# Computed values for crystals of space group Pmn2_1 that contain sulfur: volume per atom, band gap and lattice parameter b

This table gives calculated values of the volume per atom, band gap and lattice parameter b for 7 crystals of space group Pmn2_1 that contain sulfur. The calculations were carried out with r2SCAN in the unnamed plane-wave code.

| crystal | volume per atom (Å³) | band gap (eV) | b (Å) |
|---|---|---|---|
| ZnAu2SiS4 | 21.139 | 1.82 | 7.0871 |
| ZnAg2SiS4 | 20.772 | 1.85 | 7.0453 |
| Ag3AsS4 | 22.595 | 0.84 | 6.9819 |
| TiZnCu2S4 | 18.890 | 1.05 | 6.4694 |
| ZnCu2SiS4 | 17.917 | 1.79 | 6.4090 |
| CoSbS | 17.021 | 0.00 | 4.8440 |
| FeTeS | 17.273 | 0.74 | 4.8432 |

Of all the entries, CoSbS shows the smallest band gap and ZnAg2SiS4 the largest, with values of 0.00 eV and 1.85 eV respectively. A larger lattice parameter b usually goes together with a larger band gap in this table.

The comparison of Ag3AsS4 with ZnCu2SiS4 runs against this pattern. Although Ag3AsS4 has a larger lattice parameter b (6.9819 Å versus 6.4090 Å), its band gap of 0.84 eV is smaller than that of ZnCu2SiS4 (1.79 eV). The band gap does not change in one direction along the series ZnCu2SiS4 1.79 eV, ZnAg2SiS4 1.85 eV, ZnAu2SiS4 1.82 eV, even though only one element is replaced by the next one down its group. The crystals ZnAg2SiS4 and Ag3AsS4 have nearly the same lattice parameter b (7.0453 Å and 6.9819 Å), but clearly different values of band gap (1.85 eV and 0.84 eV). Grouping the table shows a difference in band gap: a mean of 1.82 eV for the 3 crystals that contain silicon, and 0.66 eV for the rest.